# Summary of minimum direct gaps for crystals of four elements

The following table contains calculated values of the minimum direct gaps for 10 crystals of four elements. The calculations were performed in GPAW with HSE06@PBE. The geometries were taken from an earlier relaxation with PBEsol. Unlike the other columns, the mean atomic mass derives from the chemical formula alone.

```
crystal      structure  minimum direct gap (eV)  mean atomic mass (u)
MgZnCdO3          Imm2                    2.307                 41.68
Cd2HgSe2S        I-4m2                    0.929                102.57
Na2TaNbO6         Amm2                    5.811                 41.58
Ba2YTaO6        P4/mmm                    4.348                 64.05
YAgSO             P3m1                    2.353                 61.21
AlGa2As2P           Cm                    2.137                 57.87
Cd3PbTe2Se2         Cm                    1.942                119.70
SrZnSi2O6         C2/c                    6.248                 30.52
BaSrSb4O12        P2/m                    4.701                 50.22
Mg2SiGeO6           Cm                    5.269                 24.53
```

In general, crystals with a larger minimum direct gap have a lower mean atomic mass, although the relation is not strict. One exception is Ba2YTaO6, compared with MgZnCdO3. Although the minimum direct gap of Ba2YTaO6 is larger (4.348 eV against 2.307 eV), its mean atomic mass (64.05 u) is higher than that of MgZnCdO3 (41.68 u).

For the 7 crystals in the table that contain oxygen, the mean minimum direct gap amounts to 4.434 eV. The remaining crystals average 1.669 eV. The largest minimum direct gap in the table belongs to SrZnSi2O6 (6.248 eV). The smallest belongs to Cd2HgSe2S (0.929 eV). The calculations say nothing about whether these crystals can be made, and some of them have so far existed only on paper.